The distance to the site's neighbours and change in volume per atom reported here for 9 point defects in crystals that contain tungsten are calculated values. I obtained them with PBEsol, as implemented in VASP, and list them in the table.

```
crystal   crystal structure                      defect  mean distance to neighbours (Å)  change in volume (%)
Ti2Al9W              P4/mmm  Ta-doped, cell of 24 atoms                             2.81                  0.23
WMo3                   Cmmm                    8.33% Ta                             2.73                  0.64
TaWO4                  Cmmm                    6.25% Br                             2.44                  5.06
HfTiW2O8               Cmmm   F-doped, cell of 24 atoms                             2.30                  1.16
TaWN2                  Pmm2                     12.5% O                             2.27                  1.21
WSiC2                  P3m1  Bi-doped, cell of 32 atoms                             2.19                  3.53
MgWO4                  P2/c  Nb-doped, cell of 24 atoms                             2.01                  0.96
HfWO5                  Pmma  Nb-doped, cell of 28 atoms                             1.96                  1.30
Cs2WCl6               Fm-3m   O-doped, cell of 36 atoms                             1.72                  0.03
```

I find the largest change in volume per atom for TaWO4 with 6.25% Br (5.06 %) and the smallest change in volume per atom for O-doped Cs2WCl6 (0.03 %). Knowing the change in volume per atom of a crystal here gives no clear indication of its distance to the site's neighbours.